## Calculated volume per atom, shear modulus and minimum optical phonon frequency of crystals that contain potassium

The following table gathers calculated values of the volume per atom, shear modulus and minimum optical phonon frequency for 12 crystals that contain potassium. All of them come from SevenNet-l3i5 calculations carried out in SevenNet.

| crystal | structure | volume per atom (Å³) | shear modulus (GPa) | min. optical phonon at Γ (cm⁻¹) |
|---|---|---|---|---|
| KCuCl2 | P4/mmm | 24.16 | 12.17 | −159 |
| KNa2Te3 | P-62m | 36.92 | 6.24 | 27 |
| K2NbSbO6 | Amm2 | 13.26 | 90.41 | 111 |
| KBe2BH2O3 | R32 | 12.29 | 35.81 | 77 |
| K3Ta2NbO9 | P-3m1 | 13.18 | 109.82 | −129 |
| KHgCl3 | cubic perovskite | 30.47 | 9.28 | −41 |
| KBe2BCl2O3 | R32 | 16.88 | 30.05 | 73 |
| K2TaSbO6 | Fm-3m | 12.98 | 112.10 | 141 |
| KNaNbVO6 | Pmmm | 12.12 | 90.99 | −512 |
| K2Na3F5 | R-3m | 15.54 | 21.19 | 64 |
| K4IrRuO6 | C2 | 14.67 | 34.99 | 52 |
| K2NbBiO6 | Fm-3m | 14.26 | 82.39 | 47 |

Crystals with a higher shear modulus mostly show a smaller volume per atom, even if a few do not follow this pattern. The tendency breaks down for K2NbSbO6 and KBe2BH2O3: K2NbSbO6 has the higher shear modulus of the two (90.41 GPa against 35.81 GPa), yet its volume per atom (13.26 Å³) is larger than that of KBe2BH2O3 (12.29 Å³). Of the crystals in the table, K2TaSbO6 has the highest shear modulus, at 112.10 GPa, and KNa2Te3 the lowest, at 6.24 GPa.

One point about the table is easily missed by newcomers: a negative frequency denotes an imaginary one, and an imaginary frequency means the structure cannot be stable in this form. A word of caution is in order. Such calculations do not establish that all of these crystals can be made, and some exist only on paper.